For 11 crystals of three elements we calculated the density, Young's modulus and entropy at 298 K with PBEsol, running VASP 6.6.1, and the results are summarised below.

| crystal | structure | density (g/cm³) | Young's modulus (GPa) | entropy at 298 K (J/(K·mol of atoms)) |
|---|---|---|---|---|
| Al2CuPt | P2/m | 9.31 | 162.56 | 31 |
| TaNbP2 | Pc | 8.99 | 309.28 | 23 |
| Ti2BeRu | P4/mmm | 6.34 | 225.68 | 23 |
| La4P3S | Pm-3m | 5.41 | 120.64 | 33 |
| Zn2TeS | P3m1 | 5.14 | 70.22 | 36 |
| YAsO4 | I4_1/amd | 4.82 | 149.29 | 19 |
| Ti3AlB | Pm-3m | 3.98 | 250.13 | 23 |
| MgTiB4 | Pmmm | 3.62 | 439.46 | 10 |
| Na4SeS | P4/mmm | 2.31 | 42.10 | 34 |
| Mg2H3F | Imma | 1.90 | 90.44 | 13 |
| K4BeP2 | R-3m | 1.72 | 22.88 | 38 |

- The highest Young's modulus belongs to MgTiB4 (439.46 GPa), the lowest Young's modulus to K4BeP2 (22.88 GPa).
- Crystals with a higher Young's modulus tend to have a lower entropy at 298 K.
- The tendency does not hold for Al2CuPt against Mg2H3F: the Young's modulus is higher for Al2CuPt (162.56 GPa against 90.44 GPa), whereas its entropy at 298 K is higher (31 J/(K·mol of atoms) against 13 J/(K·mol of atoms)).
- The tendency also fails for TaNbP2 and YAsO4, where TaNbP2 has the higher Young's modulus, at 309.28 GPa against 149.29 GPa, while its entropy at 298 K of 23 J/(K·mol of atoms) is higher than the 19 J/(K·mol of atoms) of YAsO4.
- Of the crystals listed, 3 contain titanium. Their mean Young's modulus is 305.09 GPa, compared with 120.93 GPa for the rest.